Below are 18 crystals that contain lanthanum, each with its shear modulus, transverse speed of sound and maximum zone-centre phonon frequency without LO shift as calculated with MACE-MPA-0 in MACE.

```
crystal              shear modulus (GPa)  transverse speed of sound (km/s)  max. phonon at Γ, no LO shift (cm⁻¹)
La2AlGa3Ni2 (Amm2)                  41.3                             2.526                                 274.6
La2CdS4 (spinel)                    15.9                             1.944                                 293.0
La2Ag3Pt3 (Amm2)                    21.9                             1.384                                 138.4
LaTiSO2 (P4/mmm)                    53.1                             3.107                                 380.4
La3AlN (Pm-3m)                      34.6                             2.430                                 206.5
La2InCu (P4/mmm)                    18.6                             1.646                                 105.6
La2TiFeO6 (Amm2)                    14.4                             1.943                                 717.9
Na2LaLuS4 (C2/m)                    23.3                             2.348                                 265.4
LaLuSe3 (Pnma)                      25.1                             1.946                                 195.8
La2TiSnO6 (R-3)                     23.9                             1.983                                 607.0
La2Zn3Pt3 (Amm2)                    23.0                             1.473                                 156.1
LaSc2AlO6 (R3)                      61.2                             3.582                                 653.4
RbLaSn2O6 (P4/mmm)                  83.7                             3.555                                 679.5
LaTeO (Cmce)                        22.4                             1.828                                 407.1
La2CrNiO6 (Fm-3m)                   73.1                             3.285                                 593.3
Ba2LaInCu2O7 (Pmm2)                 44.4                             2.641                                 502.8
La2TiCuO6 (Fm-3m)                   50.5                             2.774                                 749.7
LaSc2TiO6 (R3)                      50.1                             3.200                                 576.3
```

Of all entries, LaSc2AlO6 reaches the highest transverse speed of sound (3.582 km/s), while La2Ag3Pt3 shows the lowest (1.384 km/s). The table shows a tendency for the transverse speed of sound to increase along with the shear modulus. The tendency does not hold between La2Zn3Pt3 and La2CdS4: the shear modulus is 23.0 GPa for La2Zn3Pt3 and 15.9 GPa for La2CdS4, but the transverse speed of sound is 1.473 km/s for La2Zn3Pt3 and 1.944 km/s for La2CdS4, so La2Zn3Pt3 has the lower transverse speed of sound. Another exception involves La2Ag3Pt3 and La2TiFeO6. The shear modulus of La2Ag3Pt3 is higher than that of La2TiFeO6, at 21.9 GPa versus 14.4 GPa, but its transverse speed of sound of 1.384 km/s is lower than the 1.943 km/s of La2TiFeO6. The 10 crystals that contain oxygen have a mean transverse speed of sound of 2.790 km/s, the others a mean of 1.962 km/s.